## Crystals of space group R3m that contain sulfur: calculated maximum zone-centre phonon frequencies without LO shift

Below we give the maximum zone-centre phonon frequencies without LO shift for 12 crystals of space group R3m that contain sulfur, as calculated with PET-OMAD-S in UPET 0.3.1. The mean atomic mass does not come from the calculations but follows directly from the formula.

```
crystal    max. phonon at Γ, no LO shift (cm⁻¹)  mean atomic mass (u)
CdPbTeS                                   177.0                   120
Hg2TeS                                    238.1                   140
CdHgSeS                                   255.7                   106
InCdAsS                                   268.7                    84
InCdSbS                                   271.7                    95
InCdPS                                    312.4                    73
Zn3PbS4                                   336.6                    66
Ge4SeS7                                   350.6                    49
Mg3PbS4                                   366.7                    51
Be3CdSe3S                                 530.8                    51
LiAlS2                                    560.0                    25
NaCSN                                    2048.6                    20
```

NaCSN has the highest maximum zone-centre phonon frequency without LO shift in the table (2048.6 cm⁻¹), and CdPbTeS has the lowest maximum zone-centre phonon frequency without LO shift (177.0 cm⁻¹). The maximum zone-centre phonon frequency without LO shift and the mean atomic mass run in opposite directions: where the maximum zone-centre phonon frequency without LO shift is higher, the mean atomic mass is usually lower. One exception is Be3CdSe3S: its maximum zone-centre phonon frequency without LO shift is higher than that of Ge4SeS7 (530.8 cm⁻¹ against 350.6 cm⁻¹), yet its mean atomic mass is higher (51 u against 49 u). In the series InCdPS 312.4 cm⁻¹, InCdAsS 268.7 cm⁻¹, InCdSbS 271.7 cm⁻¹, one element moves down its group of the periodic table, and the maximum zone-centre phonon frequency without LO shift changes direction along the way.